**Table of formation energy and volume per atom for crystals that contain dysprosium**

The formation energy and volume per atom in the following table are calculated values. They were obtained with PBE in VASP for 8 crystals that contain dysprosium. The mean atomic mass in the table is not a result of the calculations. It follows directly from the chemical formula.

| crystal | structure | formation energy (eV/atom) | volume per atom (Å³) | mean atomic mass (u) |
|---|---|---|---|---|
| DyMn6Si2Ge4 | P6/mmm | -0.368 | 14.11 | 65 |
| DyCr5Fe2Cu5 | Imm2 | 0.169 | 13.23 | 66 |
| Dy5Mn4Co15B6 | P6/mmm | -0.360 | 12.21 | 66 |
| DyZn8Fe4 | Fmmm | -0.046 | 14.81 | 70 |
| Dy2MnSi4 | Cmcm | -0.462 | 18.90 | 70 |
| Dy7V4InGe12 | P4/m | -0.511 | 20.50 | 97 |
| Dy3Co2Ge3 | Cmcm | -0.720 | 19.06 | 103 |
| Dy2CrGe2 | C2/m | -0.595 | 21.06 | 104 |

As a tendency, a crystal with a higher mean atomic mass also has a larger volume per atom. Dy5Mn4Co15B6 and DyMn6Si2Ge4 go against this tendency. The mean atomic mass is 66 u for Dy5Mn4Co15B6 and 65 u for DyMn6Si2Ge4, so it is higher for Dy5Mn4Co15B6, but the volume per atom of Dy5Mn4Co15B6 is smaller: 12.21 Å³ compared with 14.11 Å³.

The largest volume per atom in the table belongs to Dy2CrGe2 and the smallest volume per atom to Dy5Mn4Co15B6. Averaged over the 4 crystals that contain germanium, the volume per atom comes to 18.68 Å³. The other crystals average 14.79 Å³. As a rule, PBE gives slightly too large volumes and hence slightly too low densities. The calculations say nothing about whether each of these crystals can be made. Some of them have so far existed only on paper.